Calculated density of states near the Fermi level and energy above the bulk of single layers

We ran LDA calculations in SIESTA for 14 single layers. The table gives the resulting density of states near the Fermi level and energy above the bulk for each of them.

| crystal | DOS within 0.2 eV of the Fermi level (states/eV per atom) | energy above the bulk (J/m²) |
|---|---|---|
| Ni2TeSe | 1.405 | 0.8 |
| FeI2 | 1.157 | 0.2 |
| FeBi2Se4 | 0.721 | 0.3 |
| TaPtSeS3 | 0.632 | 0.4 |
| ReMo2SeS5 | 0.622 | 0.4 |
| VMoS4 | 0.548 | 0.4 |
| TaNbO4 | 0.519 | 0.3 |
| MnSnH3 | 0.283 | 0.3 |
| YCI | 0.277 | 0.2 |
| TiPtTe2Se2 | 0.210 | 0.4 |
| Sn2TeSeS2 | 0.202 | 0.3 |
| ZrSnSe2S2 | 0.197 | 0.2 |
| TaNbPdS6 | 0.152 | 0.3 |
| CuSn3O4 | 0.099 | 0.4 |

- There is no clear link between the energy above the bulk and the density of states near the Fermi level in these results.
- Splitting the table helps here: crystals that contain tin (4 of them) average 0.195 states/eV per atom in density of states near the Fermi level, the remaining ones 0.624 states/eV per atom.
- Ni2TeSe stands out with the highest density of states near the Fermi level in the table (1.405 states/eV per atom), and CuSn3O4 has the lowest density of states near the Fermi level (0.099 states/eV per atom).